# Crystals of space group P3m1 and their minimum direct gaps

The table holds calculated minimum direct gaps. It covers 18 crystals of space group P3m1. The calculations used HSE06@PBE in GPAW. Before these calculations, the structures were relaxed with PBE. The mean atomic mass is not a calculated result. It follows from the formula.

\begin{tabular}{lrr}
\hline
crystal & mean atomic mass (u) & minimum direct gap (eV) \\
\hline
GaB2P3 & 30.7 & 1.994 \\
YAl2Ga3N6 & 36.3 & 3.105 \\
Cd6SeS5 & 76.1 & 1.514 \\
ZnCd2Se3 & 87.9 & 1.338 \\
Mg3TeSeS & 51.9 & 2.169 \\
Zn2CdHgSe4 & 95.0 & 0.877 \\
ZnPb2SeS2 & 103.8 & 1.204 \\
Na2Li2Se3S & 41.1 & 1.341 \\
Tl9Sb2AsS9 & 116.5 & 2.095 \\
LaAgSO & 73.7 & 1.323 \\
AlIn2N3 & 49.8 & 1.225 \\
MgPb2SeS2 & 97.0 & 1.214 \\
CaZn3Cd2O6 & 46.4 & 1.731 \\
Si2GeC3 & 27.5 & 3.521 \\
AlGa2As2P & 57.9 & 1.543 \\
Ca2Zn2SeS3 & 48.3 & 2.478 \\
Mg2PCl & 28.8 & 2.556 \\
B3Sb2As & 58.5 & 1.307 \\
\hline
\end{tabular}

Of all entries, Si2GeC3 has the largest minimum direct gap: 3.521 eV. At the other end is Zn2CdHgSe4, with 0.877 eV. The minimum direct gap and the mean atomic mass tend to move in opposite directions. A larger minimum direct gap usually comes with a lower mean atomic mass. Not every pair fits. For Tl9Sb2AsS9 the minimum direct gap is 2.095 eV and the mean atomic mass is 116.5 u. For AlIn2N3 they are 1.225 eV and 49.8 u. The mean atomic mass of Tl9Sb2AsS9 is higher, although its minimum direct gap is larger. A close minimum direct gap does not imply a close mean atomic mass. For ZnCd2Se3 the values are 1.338 eV and 87.9 u. For Na2Li2Se3S they are 1.341 eV and 41.1 u.